## A survey of ionisation energy, minimum direct gap and electron affinity in films that contain silicon

The following table gathers calculated values of the ionisation energy, minimum direct gap and electron affinity for 11 films that contain silicon. All of them come from PBE calculations carried out in Quantum ESPRESSO 7.5. All structures were first relaxed with PBEsol and then used as they were.

<table>
<tr><th>crystal</th><th>crystal structure</th><th>film</th><th>ionisation energy (eV)</th><th>minimum direct gap (eV)</th><th>electron affinity (eV)</th></tr>
<tr><td>HfSiC2(11-20)</td><td>R3m</td><td>6.6 Å</td><td>3.8</td><td>0.911</td><td>2.92</td></tr>
<tr><td>Y2Si2O7(010)</td><td>P2_1/c</td><td>16.2 Å</td><td>6.5</td><td>4.320</td><td>2.22</td></tr>
<tr><td>Si3Sn(11-20)</td><td>P3m1</td><td>8.0 Å, H-capped</td><td>4.8</td><td>1.943</td><td>3.22</td></tr>
<tr><td>SiGe(110)</td><td>zinc blende</td><td>9.8 Å, H-capped</td><td>4.5</td><td>1.086</td><td>3.44</td></tr>
<tr><td>Si5Sn(11-20)</td><td>P3m1</td><td>7.9 Å, H-capped</td><td>4.7</td><td>1.183</td><td>3.51</td></tr>
<tr><td>Si2SO3(0001)</td><td>–</td><td>7 Å, S at the surface</td><td>7.1</td><td>2.937</td><td>4.21</td></tr>
<tr><td>SiO2(10-10)</td><td>–</td><td>7 Å, O at the surface</td><td>7.4</td><td>2.177</td><td>5.19</td></tr>
<tr><td>SiGe2Sn(11-20)</td><td>R3m</td><td>4.1 Å, H-capped</td><td>5.0</td><td>2.011</td><td>3.10</td></tr>
<tr><td>SiGeO4(010)</td><td>Cmmm</td><td>12.3 Å</td><td>7.8</td><td>2.286</td><td>5.49</td></tr>
<tr><td>SiC(10-10)</td><td>wurtzite</td><td>16.0 Å, H-capped</td><td>5.0</td><td>2.913</td><td>2.42</td></tr>
<tr><td>Si5Se2O8(10-10)</td><td>–</td><td>7 Å, Se at the surface</td><td>6.1</td><td>1.448</td><td>4.63</td></tr>
</table>

The ionisation energy spans a range from 3.8 eV for HfSiC2(11-20) to 7.8 eV for SiGeO4(010). There is a general tendency for the minimum direct gap to be larger where the ionisation energy is higher. One exception is SiGeO4(010): its ionisation energy of 7.8 eV is higher than that of Y2Si2O7(010) (6.5 eV), but its minimum direct gap, 2.286 eV, is smaller than the 4.320 eV of Y2Si2O7(010). For the 5 crystals that contain oxygen, the ionisation energy averages 7.0 eV. The other crystals in the table average 4.6 eV.